## Crystals of space group P-4m2 and their net spin moments per atom

This table presents the net spin moments per atom of 10 crystals of space group P-4m2. The values were computed with PBEsol using Quantum ESPRESSO. The mean atomic mass given in the table is derived from the composition rather than from the calculations.

```json
[
  {"crystal": "Fe3Cu3Sb2", "mean atomic mass (u)": 75.21, "net moment per atom (μB)": 0.866},
  {"crystal": "Fe2Ni3Pt3", "mean atomic mass (u)": 109.13, "net moment per atom (μB)": 1.184},
  {"crystal": "Na2ZnFeAs2", "mean atomic mass (u)": 52.84, "net moment per atom (μB)": 0.517},
  {"crystal": "TiWO4", "mean atomic mass (u)": 49.28, "net moment per atom (μB)": 0.056},
  {"crystal": "Hf2TiNbO8", "mean atomic mass (u)": 52.15, "net moment per atom (μB)": 0.002},
  {"crystal": "VFeN2", "mean atomic mass (u)": 33.70, "net moment per atom (μB)": 0.152},
  {"crystal": "Co4Ni3Cu", "mean atomic mass (u)": 59.42, "net moment per atom (μB)": 1.050},
  {"crystal": "Mn3GaFe3P", "mean atomic mass (u)": 54.13, "net moment per atom (μB)": 1.470},
  {"crystal": "Mn3NiN", "mean atomic mass (u)": 47.50, "net moment per atom (μB)": 0.000},
  {"crystal": "Mn3GaFe3As", "mean atomic mass (u)": 59.62, "net moment per atom (μB)": 1.521}
]
```

A larger net spin moment per atom is usually accompanied by a higher mean atomic mass in this table. Not every crystal fits. Mn3GaFe3P has a larger net spin moment per atom than Fe3Cu3Sb2 (1.470 μB against 0.866 μB), but a lower mean atomic mass (54.13 u against 75.21 u). Those 6 crystals in the table that contain iron average 0.952 μB in net spin moment per atom, while the others average 0.277 μB.